Computed transverse speed of sound and band gap for crystals that contain tin

What follows is a table of 15 crystals that contain tin with their transverse speed of sound and band gap, each value calculated with GFN1-xTB in tblite.

```
crystal      structure  transverse speed of sound (km/s)  band gap (eV)
GeSnC14           Amm2                               6.9           3.50
Si5SnN8            I-4                               4.3           2.60
SiGe7Sn2C10         C2                               4.1           2.38
Si7SnC8          F-43m                               5.8           1.91
Si4SnC5           Imm2                               5.4           1.81
Si3SnC4           Pmm2                               5.1           1.74
Si11Sn              Cm                               4.0           0.38
Si6Ge5Sn            Cm                               3.0           0.15
Si3Ge2SnC2        P3m1                               3.0           0.00
Ge9Sn             Imm2                               2.5           0.00
Si6GeSn             Cm                               3.5           0.00
Si6SnC             R3m                               3.2           0.00
Si5SnC2           Amm2                               3.3           0.00
Si5Ge2Sn          Amm2                               3.1           0.00
Si6GeSn            R3m                               3.4           0.00
```

The band gap follows the transverse speed of sound fairly well, in the sense that crystals whose transverse speed of sound is higher mostly have a larger band gap too. Si6GeSn (Cm) and Si6Ge5Sn go against the trend. With a transverse speed of sound of 3.5 km/s, Si6GeSn (Cm) lies above Si6Ge5Sn at 3.0 km/s, while its band gap is smaller, at 0.00 eV against 0.15 eV.